### Computed maximum zone-centre phonon frequency without LO shift and effective hole mass of some crystals that contain lead

The table below lists the maximum zone-centre phonon frequency without LO shift and effective hole mass of 6 crystals that contain lead, as calculated with HSE06 in the unnamed plane-wave code.

| crystal | structure | max. phonon at Γ, no LO shift (cm⁻¹) | hole mass (mₑ) |
|---|---|---|---|
| PbTe | rock salt | 20.95 | 0.1 |
| PbSe | rock salt | 28.47 | 0.1 |
| SiSnPb2P4 | I-4 | 476.46 | 0.4 |
| CaPbO3 | R-3 | 571.86 | 2.8 |
| SiPb2O4 | I4/mmm | 717.57 | 0.7 |
| PbTiO3 | P4mm | 801.07 | 0.5 |

The highest maximum zone-centre phonon frequency without LO shift in the table belongs to PbTiO3, at 801.07 cm⁻¹, and the lowest to PbTe, at 20.95 cm⁻¹. Crystals with a higher maximum zone-centre phonon frequency without LO shift mostly have a larger effective hole mass as well. The tendency has exceptions. One is PbTiO3, which has a higher maximum zone-centre phonon frequency without LO shift than CaPbO3 (801.07 cm⁻¹ against 571.86 cm⁻¹) but an effective hole mass of 0.5 mₑ, smaller than the 2.8 mₑ of CaPbO3. If we separate the 3 crystals that contain oxygen from the rest, we find a mean maximum zone-centre phonon frequency without LO shift of 696.83 cm⁻¹ for them and of 175.29 cm⁻¹ for the others.